### Crystals of space group Cmmm: density, Young's modulus and bulk modulus

The table lists the density, Young's modulus and bulk modulus of 13 crystals of space group Cmmm. The values were calculated with SevenNet-0 in SevenNet 0.13.0.

```
crystal    density (g/cm³)  Young's modulus (GPa)  bulk modulus (GPa)
NbW3                15.955                  69.79                 250
Al3CoRu2             7.234                 167.30                 171
ZrGe2SnO8            5.904                 254.12                 195
MnFeF4               3.873                  59.63                  80
MgZnO2               3.919                  93.73                 113
NbSO                 4.947                 138.57                 166
NbSb2O7F             5.591                 257.34                 191
La3NbO7              5.984                 161.67                 134
TiGe2SnO8            5.703                 260.53                 190
NbTeO                6.964                  57.68                  76
NbSnO4               6.117                 178.03                 182
HfGe2SnO8            7.070                 266.34                 199
CoPdF4               5.059                  52.18                  98
```

The Young's modulus ranges from 52.18 GPa for CoPdF4 to 266.34 GPa for HfGe2SnO8. The table shows a tendency. The higher the Young's modulus, the higher the bulk modulus, in most cases. NbSnO4 and NbW3 are an exception. NbSnO4 has the higher Young's modulus (178.03 GPa against 69.79 GPa). Yet its bulk modulus is lower, at 182 GPa against 250 GPa. The mean Young's modulus is 260.33 GPa for the 3 crystals that contain germanium. It is 123.59 GPa for the rest. In the series TiGe2SnO8 260.53 GPa, ZrGe2SnO8 254.12 GPa, HfGe2SnO8 266.34 GPa, one element moves down its group. The Young's modulus does not change in one direction throughout.